# Crystals that contain platinum compared by degree of spin polarisation near the Fermi level and mean nearest-neighbour distance

The following table gives degree of spin polarisation near the Fermi level and mean nearest-neighbour distance for each of 20 crystals that contain platinum, as calculated at the PBE level in VASP.

| crystal | structure | degree of spin polarisation (%) | mean nearest-neighbour distance (Å) |
|---|---|---|---|
| NdPt5 | P6/mmm | 58.27 | 2.7787 |
| Fe3Pd3Pt2 | P-4m2 | 57.41 | 2.7069 |
| CoPt | P4/mmm | 64.50 | 2.6629 |
| LaFePtGe2 | I-4m2 | 37.79 | 2.6569 |
| Fe4CoPt3 | I4/mmm | 60.62 | 2.6286 |
| MnGaNiPt | F-43m | 30.30 | 2.6156 |
| MnFe2Pt | Pmm2 | 19.02 | 2.5637 |
| Ni2CuPt | P-6m2 | 68.70 | 2.5605 |
| Al3CoPtRh | P4mm | 22.87 | 2.5554 |
| CoNiPt2 | Pmm2 | 62.42 | 2.5434 |
| MnFeNi4Pt2 | Pmm2 | 33.11 | 2.5397 |
| MnFeCoPt | P4mm | 56.03 | 2.5269 |
| MnCo2Pt | P4mm | 16.93 | 2.5240 |
| Ni3Pt | Pmmm | 73.18 | 2.5081 |
| MnCo2Pt | Pmm2 | 15.33 | 2.5051 |
| Ni5Pt | P2/m | 74.60 | 2.4974 |
| Mn2Co3Pt2 | I4/mmm | 33.68 | 2.4952 |
| Fe3Co2Pt | P4/mmm | 57.01 | 2.4934 |
| Fe7Pt | Cmmm | 2.63 | 2.4485 |
| Co2Pt4Ge3 | Amm2 | 42.47 | 2.4392 |

For these crystals, knowing the mean nearest-neighbour distance says little about the degree of spin polarisation near the Fermi level. The highest degree of spin polarisation near the Fermi level in the table belongs to Ni5Pt, at 74.60 %, and the lowest to Fe7Pt, at 2.63 %. The mean degree of spin polarisation near the Fermi level is 52.50 % for the crystals outside the group of 7 that contain manganese, and 29.20 % within that group. MnCo2Pt (Pmm2) and Fe3Co2Pt have nearly the same mean nearest-neighbour distance (2.5051 Å and 2.4934 Å), but their degree of spin polarisation near the Fermi level differs clearly: 15.33 % against 57.01 %.